## Table of band gap and formation energy: crystals of space group Pmmm that contain oxygen

We ran PBEsol calculations in GPAW for 8 crystals of space group Pmmm that contain oxygen, and the table shows the resulting band gap and formation energy. Keep in mind that the mean atomic mass comes from the chemical formula, not from the calculations.

| crystal | mean atomic mass (u) | band gap (eV) | formation energy (eV/atom) |
|---|---|---|---|
| HfIr2WO8 | 73 | 0.000 | −1.732 |
| TiNb2WO8 | 45 | 0.000 | −2.536 |
| Hf2TiWO8 | 60 | 0.000 | −2.913 |
| HfWO4 | 71 | 0.000 | −2.559 |
| Hf2SiGeO8 | 49 | 1.629 | −2.684 |
| Hf2SiSnO8 | 53 | 2.223 | −2.701 |
| BaSrZrTiO6 | 46 | 2.288 | −3.272 |
| BaCaZrHfO6 | 54 | 3.351 | −3.307 |

On the whole, formation energy and band gap move in opposite directions here: a higher formation energy usually comes with a smaller band gap. The trend does not hold for Hf2SiGeO8 and Hf2TiWO8. Hf2SiGeO8 has a higher formation energy than Hf2TiWO8 (−2.684 eV/atom and −2.913 eV/atom). Its band gap of 1.629 eV is still larger than the 0.000 eV of Hf2TiWO8. The mean band gap is 0.000 eV for the 4 crystals that contain tungsten and 2.373 eV for all the others.